The table below summarises the volume per atom and net spin moment per atom outside the frozen 4f shells of 7 crystals that contain oxygen. All values were obtained from PBE+U calculations performed in VASP 6.6.1.

```
crystal,volume per atom (Å³),"net moment per atom, without frozen 4f (μB)"
PrMn4Fe3O12 (Im-3),10.69,1.2
Er3V3Mn2O14 (R-3m),11.30,0.5
Sm4Co2NiO10 (I4/mmm),11.47,0.1
Sm2CoPtO6 (P2_1/c),12.26,0.3
ErFeGe2O7 (C2/m),12.75,0.0
BaDyFe2O5 (Pmma),13.45,0.0
SrPr2CoO5 (I4/mcm),14.80,0.0
```

Across the table, the volume per atom spans from 10.69 Å³ in PrMn4Fe3O12 up to 14.80 Å³ in SrPr2CoO5. In broad terms, the volume per atom tends to be smaller where the net spin moment per atom outside the frozen 4f shells is larger. One exception is Sm2CoPtO6 relative to Sm4Co2NiO10. The net spin moment per atom outside the frozen 4f shells is 0.3 μB for Sm2CoPtO6 and 0.1 μB for Sm4Co2NiO10, but the volume per atom of Sm2CoPtO6, 12.26 Å³, is larger than the 11.47 Å³ of Sm4Co2NiO10.